This section collects density of states near the Fermi level, formation energy, maximum atomic spin moment and density for 6 crystals of space group P-6m2. The values are results of r2SCAN calculations carried out with VASP.

| crystal | DOS within 0.2 eV of the Fermi level (states/eV per atom) | formation energy (eV/atom) | max. spin moment of an atom (μB) | density (g/cm³) |
|---|---|---|---|---|
| Co6WMo | 0.609 | 0.0934 | 0.807 | 11.6 |
| Co3Mo | 0.991 | 0.2424 | 1.893 | 9.4 |
| Fe9Ni | 1.060 | 0.1365 | 2.769 | 7.8 |
| NbCrN2 | 0.558 | -0.7849 | 1.035 | 7.5 |
| VAg2PbO4 | 0.172 | -0.9636 | 1.232 | 7.0 |
| In2CuGeO6 | 0.080 | -1.4765 | 0.734 | 6.5 |

When the crystals are compared pairwise, the one with the higher density of states near the Fermi level mostly has the higher formation energy too. Not every pair follows the rule. For Fe9Ni the density of states near the Fermi level is 1.060 states/eV per atom and for Co3Mo it is 0.991 states/eV per atom, yet the formation energy of Fe9Ni (0.1365 eV/atom) is lower than that of Co3Mo (0.2424 eV/atom). At the upper end of the density of states near the Fermi level column stands Fe9Ni with 1.060 states/eV per atom. At the lower end stands In2CuGeO6 with 0.080 states/eV per atom.